For 13 point defects in crystals that contain tungsten, the change in volume per atom and distance to the site's neighbours were calculated with PET-MAD-S 1.6 in UPET, and the table gathers the results.

```json
[
  {"crystal": "HfTiW2O8", "crystal structure": "Cmm2", "defect": "6.25% H", "change in volume (%)": -0.5, "mean distance to neighbours (Å)": 1.9844},
  {"crystal": "RbWN2F", "crystal structure": "P4/mmm", "defect": "25% C", "change in volume (%)": 3.1, "mean distance to neighbours (Å)": 2.0977},
  {"crystal": "W2MoN3", "crystal structure": "R32", "defect": "C-doped, cell of 24 atoms", "change in volume (%)": 0.4, "mean distance to neighbours (Å)": 2.1811},
  {"crystal": "WGe", "crystal structure": "P2_13", "defect": "12.5% P", "change in volume (%)": -1.3, "mean distance to neighbours (Å)": 2.8196},
  {"crystal": "ZrWN2", "crystal structure": "P-6m2", "defect": "12.5% Sn", "change in volume (%)": 0.6, "mean distance to neighbours (Å)": 2.0760},
  {"crystal": "WSi2", "crystal structure": "I4/mmm", "defect": "20% Ti", "change in volume (%)": 0.4, "mean distance to neighbours (Å)": 2.6014},
  {"crystal": "Ta2W2Mo", "crystal structure": "I4mm", "defect": "25% Nb, +3% biaxial strain in the (001) plane", "change in volume (%)": 0.1, "mean distance to neighbours (Å)": 3.0128},
  {"crystal": "W2C", "crystal structure": "P-31m", "defect": "5.56% Ti", "change in volume (%)": 0.0, "mean distance to neighbours (Å)": 2.1129},
  {"crystal": "W3MoN4", "crystal structure": "P-6m2", "defect": "F-doped, cell of 24 atoms", "change in volume (%)": 3.6, "mean distance to neighbours (Å)": 2.4137},
  {"crystal": "Al10WMo", "crystal structure": "P312", "defect": "3.33% Pb", "change in volume (%)": 2.4, "mean distance to neighbours (Å)": 2.8775},
  {"crystal": "W3Mo5N8", "crystal structure": "P-6m2", "defect": "12.5% P", "change in volume (%)": 4.9, "mean distance to neighbours (Å)": 2.4467},
  {"crystal": "TaW2", "crystal structure": "P-3m1", "defect": "Re-doped, cell of 27 atoms", "change in volume (%)": -0.7, "mean distance to neighbours (Å)": 2.7591},
  {"crystal": "TaWC", "crystal structure": "P3m1", "defect": "O-doped, cell of 27 atoms", "change in volume (%)": -0.1, "mean distance to neighbours (Å)": 2.2183}
]
```

Of all the crystals listed, Ta2W2Mo with 25% Nb has the largest distance to the site's neighbours (3.0128 Å) and HfTiW2O8 with 6.25% H the smallest distance to the site's neighbours (1.9844 Å). Set against each other, the changes in volume per atom and distances to the site's neighbours of these crystals scatter without a clear pattern.